Below are calculated values of bulk modulus, formation energy and Young's modulus for 14 crystals of space group P6_3/mmc. The calculations used PET-MAD-S 1.6 in UPET 0.3.1.

| crystal | bulk modulus (GPa) | formation energy (eV/atom) | Young's modulus (GPa) |
|---|---|---|---|
| WMo2N3 | 309 | -0.4471 | 443 |
| AlW2N | 259 | -0.1439 | 375 |
| TaC | 243 | -0.6249 | 281 |
| Zr2RuN | 192 | -1.0782 | 224 |
| Zr4SiC3 | 171 | -0.9808 | 263 |
| ScAl3C3 | 153 | -0.5318 | 311 |
| V2GaP | 138 | -0.4440 | 198 |
| Zr2RuSi | 128 | -0.3462 | 83 |
| YN | 124 | -1.9073 | 148 |
| CuAgSi | 108 | 0.2342 | 36 |
| BaIn2P2 | 52 | -0.7756 | 79 |
| Li9Ge4 | 32 | -0.3761 | 63 |
| Li2MgSn | 32 | -0.3705 | 55 |
| NaBr | 17 | -1.8428 | 13 |

Knowing the Young's modulus of a crystal in this table says little about its formation energy. The formation energy is highest for CuAgSi, with 0.2342 eV/atom. It is lowest for YN, with -1.9073 eV/atom.